Results for films that contain arsenic: surface energy, electron affinity, ionisation energy and band gap

Here we turn to 13 films that contain arsenic. Their surface energy, electron affinity, ionisation energy and band gap, as listed in the table, come from calculations with PBEsol performed in VASP.

| crystal | crystal structure | film | surface energy (J/m²) | electron affinity (eV) | ionisation energy (eV) | band gap (eV) |
|---|---|---|---|---|---|---|
| Zn2GeSnAs4(100) | I-4 | 5.7 Å | 0.700 | 4.8 | 5.0 | 0.17 |
| ZnSnSbAs(11-20) | R3m | 8.5 Å | 0.541 | 4.5 | 4.7 | 0.21 |
| Al5As3P2(100) | Imm2 | 7.9 Å | 0.868 | 4.4 | 5.5 | 1.19 |
| Al2GaSb2As(010) | Imm2 | 19.1 Å | 0.657 | 4.3 | 4.8 | 0.46 |
| Al2GaAs3(100) | I-4m2 | 8.0 Å | 0.767 | 4.2 | 5.3 | 1.01 |
| Al3Ga2Sb4As(11-20) | R3m | 8.6 Å | 0.586 | 4.2 | 4.8 | 0.66 |
| AlGaIn3As5(010) | Cm | 8.4 Å | 0.601 | 4.0 | 5.0 | 0.99 |
| AlGa2In2As5(11-20) | R3m | 8.2 Å | 0.588 | 4.0 | 5.1 | 1.03 |
| In5Sb2As3(11-20) | R3m | 8.9 Å | 0.443 | 4.0 | 4.8 | 0.74 |
| AlIn4Sb3As2(010) | Cm | 8.9 Å | 0.482 | 3.9 | 4.8 | 0.87 |
| AlInSbAs(11-20) | P3m1 | 8.7 Å | 0.505 | 3.9 | 5.1 | 1.18 |
| Ga5SbAs2P2(100) | I-4m2 | 4.0 Å | 0.569 | 3.9 | 4.6 | 0.75 |
| YAsO4(001) | I4_1/a | 11.1 Å | 0.837 | 3.7 | 7.4 | 3.68 |

Where the band gap is larger, the ionisation energy is usually higher too. Counter to this trend, the band gap of Ga5SbAs2P2(100) (0.75 eV) is larger than that of Zn2GeSnAs4(100) (0.17 eV), and yet the ionisation energy of Ga5SbAs2P2(100) (4.6 eV) is lower than that of Zn2GeSnAs4(100) (5.0 eV). Within this set, YAsO4(001) shows the largest band gap and Zn2GeSnAs4(100) the smallest.